Point defects in crystals that contain tin: density of states near the Fermi level and substitution energy

For 8 point defects in crystals that contain tin, the density of states near the Fermi level and substitution energy were calculated with LDA in GPAW, and the results are collected in the table.

| crystal | crystal structure | defect | DOS within 0.4 eV of the Fermi level (states/eV per atom) | substitution energy (eV) |
|---|---|---|---|---|
| Zr4CdSnC2 | P-6m2 | Pb-doped, cell of 32 atoms | 0.49 | 0.4 |
| NiSnSb2 | R3m | In-doped, cell of 28 atoms | 0.47 | -1.1 |
| AgAu2Sn | P-6m2 | Al-doped, cell of 32 atoms | 0.43 | -0.3 |
| Li2AgSn | Heusler | Pb-doped, cell of 32 atoms | 0.28 | 0.2 |
| Ge6SnPb | P3m1 | Bi-doped, cell of 32 atoms | 0.19 | 0.7 |
| Si2GeSn | P3m1 | As-doped, cell of 32 atoms | 0.15 | 0.1 |
| Mg2SnPCl3 | P4/mmm | S-doped, cell of 28 atoms | 0.14 | -0.5 |
| Si5Sn3 | R3m | P-doped, +1.6% biaxial strain in the (0001) plane, cell of 32 atoms | 0.12 | 0.2 |

Of the crystals in the table, Pb-doped Zr4CdSnC2 has the highest density of states near the Fermi level at 0.49 states/eV per atom, and P-doped Si5Sn3 has the lowest, at 0.12 states/eV per atom. In this table, the density of states near the Fermi level and the substitution energy show no clear relation to each other. All defects considered are neutral. Their energies refer to atoms exchanged with the pure elements.